Table of surface energy and density of states near the Fermi level for films that contain tantalum

Calculated surface energy and density of states near the Fermi level of 9 films that contain tantalum. Method PBEsol, program Quantum ESPRESSO.

| crystal | crystal structure | film | surface energy (J/m²) | DOS within 0.2 eV of the Fermi level (states/eV per atom) |
|---|---|---|---|---|
| TaSiC2(10-10) | P6_3mc | 13.9 Å | 1.7 | 0.2 |
| Ta2VC3(010) | C2/c | 4.6 Å | 3.5 | 0.6 |
| TaMoCN(11-20) | P-6m2 | 4.4 Å | 3.1 | 0.7 |
| Ta2Si(101) | I4/mcm | 7.8 Å | 2.9 | 0.8 |
| TiTaO4(010) | Cmmm | 6.7 Å | 0.6 | 0.4 |
| TaMo4(0001) | R-3m | 9.1 Å | 3.2 | 0.8 |
| ZrTaN(100) | P4/nmm | 4.6 Å | 2.3 | 0.9 |
| Ta2Be(101) | I4/mcm | 7.5 Å | 3.1 | 1.0 |
| Ta2NbCN2(010) | Amm2 | 18.3 Å | 3.6 | 0.4 |

Ta2Be(101) tops the table in density of states near the Fermi level with 1.0 states/eV per atom, and TaSiC2(10-10) comes last with 0.2 states/eV per atom. Surface energy and density of states near the Fermi level show no clear relation in this table. Crystals that contain carbon (4 of them) average 0.5 states/eV per atom in density of states near the Fermi level, against 0.8 states/eV per atom for the others.